Computed ionisation energy and band gap in films that contain zinc

The following table gives the ionisation energy and band gap of 7 films that contain zinc. Every value in it was calculated with RPBE in SIESTA. These values rest on structures that had already been relaxed, using PBE rather than the present method.

```
crystal             crystal structure    film  ionisation energy (eV)  band gap (eV)
ZnS(11-20)                     P6_3mc   7.7 Å                     6.2           3.06
Zn5Se2S3(11-20)                   R3m   5.9 Å                     6.0           2.85
Mg2ZnCdS4(11-20)                 P3m1  10.1 Å                     5.9           2.74
Mg2Zn2HgTe5(11-20)                R3m   4.5 Å                     5.5           2.51
MgZn4Te5(11-20)                   R3m   8.8 Å                     5.3           2.21
Mg2ZnHgTe4(11-20)                 R3m  11.4 Å                     5.3           1.69
ZnSiN2(11-20)                    P3m1   4.6 Å                     5.3           1.19
```

I find the largest band gap for ZnS(11-20), at 3.06 eV, and the smallest for ZnSiN2(11-20), at 1.19 eV. Where the ionisation energy is higher, the band gap is mostly larger as well.